### Table of mean nearest-neighbour distance and surface energy for films with (110) faces

I calculated the mean nearest-neighbour distance and surface energy of 12 films with (110) faces with PET-MAD-S 1.6 in UPET 0.3.1, and the table below lists the results.

\begin{tabular}{lrrrr}
\hline
crystal & crystal structure & film & mean nearest-neighbour distance (Å) & surface energy (J/m²) \\
\hline
CaSe(110) & rock salt & 6.2 Å & 2.92 & 1.0 \\
ZrAg(110) & P4/nmm & 7.3 Å & 2.88 & 1.7 \\
CdTe(110) & zinc blende & 18.4 Å & 2.81 & 0.3 \\
Li2MgCd(110) & Heusler & 7.1 Å & 2.80 & 0.7 \\
LiIn2Ru(110) & Heusler & 6.8 Å & 2.76 & 1.0 \\
Pd(110) & fcc & 9.6 Å & 2.71 & 1.8 \\
CdS(110) & rock salt & 5.7 Å & 2.67 & 0.9 \\
LuScP2(110) & P4/mmm & 5.4 Å & 2.66 & 0.9 \\
MgSe(110) & rock salt & 9.7 Å & 2.65 & 0.9 \\
GaSb(110) & zinc blende & 6.6 Å & 2.64 & 0.6 \\
ScInN2(110) & P4/mmm & 11.4 Å & 2.25 & 1.1 \\
Ta3NbC4(110) & P4/mmm & 6.7 Å & 2.16 & 1.6 \\
\hline
\end{tabular}

There is no clear tendency linking the mean nearest-neighbour distance to the surface energy among these crystals. Of all entries, CaSe(110) comes out with the largest mean nearest-neighbour distance (2.92 Å), while Ta3NbC4(110) has the smallest (2.16 Å).